This table gives calculated densities of states near the Fermi level for 11 crystals of space group Pmm2. The method is LAK, and the program is VASP 6.6.1. Before these calculations, all structures were relaxed with a different method, PBEsol. The column of mean atomic masses is derived from the formulas rather than computed.

```
crystal    DOS within 0.2 eV of the Fermi level (states/eV per atom)  mean atomic mass (u)
Ag6SnSb                                                         0.20                 111.0
Ge5C3                                                           0.09                  49.9
ZrW3Si4                                                         0.37                  94.4
AgAu2Sn                                                         0.25                 155.1
Co3Ni2Pt3                                                       0.82                 109.9
LiBTeS                                                          0.15                  44.4
TaNb3N4                                                         0.16                  64.5
PtIrWMo                                                         0.46                 166.8
BaCaIN                                                          0.06                  79.6
CrW2MoC4                                                        0.19                  70.5
AlGaAsN                                                         0.11                  46.4
```

Crystals with a higher mean atomic mass mostly have a higher density of states near the Fermi level as well. The tendency does not hold for BaCaIN and LiBTeS. The mean atomic mass of BaCaIN is higher (79.6 u against 44.4 u), but its density of states near the Fermi level is lower (0.06 states/eV per atom against 0.15 states/eV per atom). The density of states near the Fermi level ranges from 0.06 states/eV per atom for BaCaIN to 0.82 states/eV per atom for Co3Ni2Pt3. Nearly the same mean atomic mass does not mean the same density of states near the Fermi level, as Ag6SnSb (111.0 u, 0.20 states/eV per atom) and Co3Ni2Pt3 (109.9 u, 0.82 states/eV per atom) show. The 3 crystals that contain nitrogen have a mean density of states near the Fermi level of 0.11 states/eV per atom, the others one of 0.32 states/eV per atom.